# Table of calculated defect formation energy, maximum shift of a host atom and outward shift of the neighbours: point defects in crystals that contain ruthenium

For 7 point defects in crystals that contain ruthenium, the defect formation energy, maximum shift of a host atom and outward shift of the neighbours were calculated with PET-MAD-S 1.6, using UPET. The results are given in the table below.

<table>
<tr><th>crystal</th><th>crystal structure</th><th>defect</th><th>defect formation energy (eV)</th><th>max. shift of a host atom (Å)</th><th>mean outward shift of neighbours (Å)</th></tr>
<tr><td>CaRuN2</td><td>R3m</td><td>Ca vacancy, cell of 27 atoms</td><td>2.6</td><td>0.3</td><td>-0.147</td></tr>
<tr><td>RuB2</td><td>Pmmn</td><td>B-on-Ru antisite, cell of 24 atoms</td><td>5.3</td><td>0.1</td><td>-0.044</td></tr>
<tr><td>Pt5Ru3</td><td>C2/m</td><td>Ru vacancy (next to 4 Pt and 8 Ru), cell of 23 atoms</td><td>1.6</td><td>0.1</td><td>-0.025</td></tr>
<tr><td>Ti2TaNbRu4</td><td>R-3m</td><td>Nb-on-Ru antisite (next to 1 Nb, 3 Ta and 4 Ti), cell of 32 atoms</td><td>0.6</td><td>0.1</td><td>-0.017</td></tr>
<tr><td>Nb3Ru</td><td>P4/mmm</td><td>Ru-on-Nb antisite (next to 4 Nb and 4 Ru), cell of 32 atoms</td><td>0.2</td><td>0.1</td><td>-0.005</td></tr>
<tr><td>Al4RuOs</td><td>C2/m</td><td>Ru-on-Os antisite, cell of 36 atoms</td><td>-0.4</td><td>0.0</td><td>-0.002</td></tr>
<tr><td>TiVRuC</td><td>P-3m1</td><td>C vacancy (next to 6 V), cell of 31 atoms</td><td>1.9</td><td>0.1</td><td>0.051</td></tr>
</table>

The maximum shift of a host atom and the outward shift of the neighbours mostly move in opposite directions. A crystal with a larger maximum shift of a host atom usually has a smaller outward shift of the neighbours. Compare the C vacancy in TiVRuC and the Ru-on-Os antisite in Al4RuOs: the maximum shift of a host atom is larger for the C vacancy in TiVRuC (0.1 Å as opposed to 0.0 Å), yet the outward shift of the neighbours of the C vacancy in TiVRuC is larger, at 0.051 Å against -0.002 Å.